**Crystals of space group Imm2 that contain phosphorus, computed mean nearest-neighbour distance, formation energy and band gap**

This table holds calculated mean nearest-neighbour distance, formation energy and band gap for 7 crystals of space group Imm2 that contain phosphorus. The calculations used revPBE as implemented in SIESTA 5.4.2.

| crystal | mean nearest-neighbour distance (Å) | formation energy (eV/atom) | band gap (eV) |
|---|---|---|---|
| Ga2SbAsP2 | 2.51 | −0.04 | 0.0 |
| GaIn2As2P | 2.55 | −0.29 | 0.0 |
| Ga2InAsP2 | 2.48 | −0.33 | 0.4 |
| AlGa2AsP2 | 2.43 | −0.46 | 1.4 |
| Al3As2P | 2.44 | −0.55 | 1.6 |
| TaNbP2 | 2.55 | −0.97 | 0.0 |
| TaNb3P4 | 2.55 | −0.98 | 0.0 |

A larger band gap mostly goes with a smaller mean nearest-neighbour distance in this table. Al3As2P runs against this: its band gap is larger than that of AlGa2AsP2 (1.6 eV against 1.4 eV), yet its mean nearest-neighbour distance is larger (2.44 Å against 2.43 Å).